For 11 point defects in crystals that contain silicon, the change in volume per atom and substitution energy were calculated with PET-OMat-S+D3(BJ) using UPET. The results are collected in the following table.

```
crystal     crystal structure                                                                defect  change in volume (%)  substitution energy (eV)
V2SiS2N2                P-6m2  Se-doped, −2.4% biaxial strain in the (0001) plane, cell of 28 atoms                  2.63                      7.40
Si2N2O                 Cmc2_1                                            Ge-doped, cell of 40 atoms                  1.77                      6.58
Si3Ge3N8                  P-6                                            Sb-doped, cell of 28 atoms                  4.06                      5.75
MgSiN2                 Pna2_1                                            Cu-doped, cell of 32 atoms                 -0.30                      3.72
SiGe3N4O2                  P1                                            Se-doped, cell of 30 atoms                  3.73                      2.76
Si3N4                    P31c                                            Ce-doped, cell of 28 atoms                  6.38                      2.57
SiO2                 P4_2/mnm                                            Al-doped, cell of 24 atoms                  1.86                      1.22
Si2Ge3SnN8                R3m                                            Al-doped, cell of 28 atoms                  1.24                      0.74
Hf2Si2SeS                P4mm                                            Cl-doped, cell of 24 atoms                  0.76                      0.62
SrSi2                  P4_332                                            As-doped, cell of 24 atoms                  1.21                     -0.11
SiCO4                    P2_1                                            Ga-doped, cell of 24 atoms                 15.79                     -1.34
```

- For these crystals, knowing the substitution energy gives little indication of the change in volume per atom.
- The highest substitution energy in the table belongs to Se-doped V2SiS2N2, at 7.40 eV. The lowest belongs to Ga-doped SiCO4, at -1.34 eV.
- Of the crystals in the table, 7 contain nitrogen. Their mean substitution energy is 4.22 eV, while that of the other crystals is 0.10 eV.

The energies listed are those of neutral defects, referenced to atoms exchanged with the pure elements.